Shear modulus and elastic constant C44 of crystals that contain rhodium

The table below contains 14 crystals that contain rhodium. For each of them it gives the shear modulus and elastic constant C44, which were calculated with PBEsol using the unnamed plane-wave code.

| crystal | structure | shear modulus (GPa) | C44 (GPa) |
|---|---|---|---|
| LiAl2Rh | Heusler | 64.37 | 104 |
| AlRhRuW | P4mm | 133.21 | 169 |
| V6CoRh | Pm-3 | 115.43 | 96 |
| TaRh3 | Cu3Au type | 169.59 | 210 |
| AlAgRhRu | F-43m | 67.39 | 116 |
| TiAlCuRh | P4mm | 70.23 | 102 |
| AlRh7 | Fm-3m | 152.62 | 197 |
| Al3PtRhRu | P4mm | 99.86 | 110 |
| Al3Rh | P6_3/mmc | 56.47 | 53 |
| NbPtRh2 | P4/mmm | 153.26 | 185 |
| HfAlCoRh | P4mm | 63.05 | 76 |
| TiTaAlRh | P4mm | 86.42 | 114 |
| Ta2CuRh | I4/mmm | 57.20 | 116 |
| VRh3 | Cu3Au type | 176.89 | 221 |

Of all crystals in the table, VRh3 has the highest elastic constant C44 (221 GPa) and Al3Rh the lowest (53 GPa). There is a tendency, with some exceptions, for the shear modulus to be higher in crystals where the elastic constant C44 is higher. Compare Ta2CuRh with V6CoRh. Although Ta2CuRh has the higher elastic constant C44 (116 GPa, against 96 GPa for V6CoRh), its shear modulus of 57.20 GPa is lower than the 115.43 GPa of V6CoRh. The mean elastic constant C44 is 116 GPa for the 9 crystals that contain aluminium and 166 GPa for all the others.